## Overview of band gap, volume per atom and density in crystals that contain oxygen

This table collects calculated band gap, volume per atom and density for 17 crystals that contain oxygen. The calculations used RPBE and were carried out in SIESTA.

```
crystal           structure  band gap (eV)  volume per atom (Å³)  density (g/cm³)
ZnAl4CdO8             F-43m           3.11                10.591            4.633
TiSiO4                 P321           3.44                19.457            1.991
Ba2TiSnO6              P4mm           1.76                14.591            6.114
HfNbO4                P-4m2           0.00                11.368            8.165
VCrO4                  Cmmm           0.00                 9.988            4.626
SrTiO3                 Imma           1.79                12.467            4.888
Ba2Cl2O                Cmmm           3.09                30.096            3.990
CaRuO3     cubic perovskite           0.00                12.414            5.060
MgO                   Pm-3n           2.95                15.675            2.135
MgSeO4                 Cmcm           2.22                13.429            3.447
CuSeO4                 Cmcm           0.00                13.187            4.334
CoNiO2                 R-3m           0.00                 9.611            6.463
Hf3WO8                 Cmmm           0.00                12.715            9.222
SiO2                 P3_221           5.74                13.119            2.535
GeO2                 P6_222           2.50                17.416            3.325
K2NbSbO6              Fm-3m           1.35                13.500            4.783
ZrGeO3     cubic perovskite           1.33                14.384            4.891
```

Crystals with a higher density tend to have a smaller band gap, though not without exception. Compare Ba2TiSnO6 and VCrO4: the density is 6.114 g/cm³ for Ba2TiSnO6 and 4.626 g/cm³ for VCrO4, so Ba2TiSnO6 has the higher density. Its band gap is nevertheless larger, at 1.76 eV against 0.00 eV.